Band gap and formation energy of crystals that contain chlorine

Below are band gap and formation energy of 15 crystals that contain chlorine. None of the values is measured. They were computed in Quantum ESPRESSO with PBE+D3(BJ). Unlike the other columns, the mean atomic mass is taken from the formula.

\begin{tabular}{lrrrr}
\hline
crystal & structure & band gap (eV) & formation energy (eV/atom) & mean atomic mass (u) \\
\hline
Mg2BrCl3 & P3m1 & 4.613 & -1.94 & 39.1 \\
LiInNCl & R3m & 1.059 & -0.73 & 42.8 \\
MgCdCl4 & P2/c & 4.002 & -1.60 & 46.4 \\
Zn2PCl & P3m1 & 0.000 & -0.45 & 49.3 \\
SiGeAs2Cl2 & C2 & 0.908 & -0.15 & 53.6 \\
ZnCd2Cl6 & P-3m1 & 3.579 & -1.18 & 55.9 \\
ZnCdNCl & P3m1 & 0.000 & -0.11 & 56.8 \\
InCuNCl & R3m & 0.000 & 0.06 & 57.0 \\
ZnCd3Br2Cl6 & P3m1 & 2.864 & -1.17 & 64.6 \\
InAgNCl & R3m & 0.000 & -0.04 & 68.0 \\
In2NCl & Pmn2\_1 & 1.075 & -0.18 & 69.8 \\
InAuCl4 & R-3m & 0.980 & -0.65 & 75.6 \\
Cd3HgBr3Cl5 & Cm & 2.345 & -1.02 & 79.6 \\
Sb2Te2ICl & P3m1 & 0.597 & -0.45 & 110.2 \\
Au2BrCl & I-4m2 & 1.591 & -0.17 & 127.3 \\
\hline
\end{tabular}

Sorting by band gap roughly reverses the order by formation energy. The crystals with a larger band gap mostly show a lower formation energy. Compare SiGeAs2Cl2 with Zn2PCl. The band gap of SiGeAs2Cl2 is larger, at 0.908 eV against 0.000 eV. The formation energy of SiGeAs2Cl2 is higher, at -0.15 eV/atom against -0.45 eV/atom. This breaks the trend. Of the crystals listed, 4 contain bromine. On average, their band gap is 2.853 eV. For the others it is 1.109 eV.